Computed density and mean nearest-neighbour distance for crystals that contain silicon

Values for density and mean nearest-neighbour distance of 11 crystals that contain silicon come from vdW-DF-cx calculations run in SIESTA. Only the mean atomic mass is not a calculated value. It follows from the formula.

| crystal | density (g/cm³) | mean atomic mass (u) | mean nearest-neighbour distance (Å) |
|---|---|---|---|
| HfPtSi (Pnma) | 13.9 | 133.89 | 2.558 |
| IrSi (Pnma) | 12.8 | 110.15 | 2.425 |
| ZrPtSi (Pnma) | 10.7 | 104.80 | 2.575 |
| Hf2TaNbSi4 (Pmmm) | 9.4 | 92.90 | 2.637 |
| Zr3TaSi3Ge (Pm) | 7.4 | 76.44 | 2.592 |
| SiGe5 (I-4m2) | 4.7 | 65.21 | 2.462 |
| TiSi (Pnma) | 4.3 | 37.98 | 2.481 |
| Si3Sn (P3m1) | 3.5 | 50.74 | 2.440 |
| HfSiO4 (Pmma) | 3.2 | 45.10 | 1.729 |
| Si2GeC (P-6m2) | 2.9 | 35.20 | 2.112 |
| BeSiP2 (R3m) | 2.4 | 24.76 | 2.184 |

Where the density is higher, the mean nearest-neighbour distance is mostly larger as well. HfPtSi and Hf2TaNbSi4 go against this: HfPtSi has the higher density (13.9 g/cm³ vs 9.4 g/cm³), yet its mean nearest-neighbour distance is smaller (2.558 Å vs 2.637 Å). Hf2TaNbSi4 tops the table in mean nearest-neighbour distance with 2.637 Å, while HfSiO4 sits at the bottom with 1.729 Å.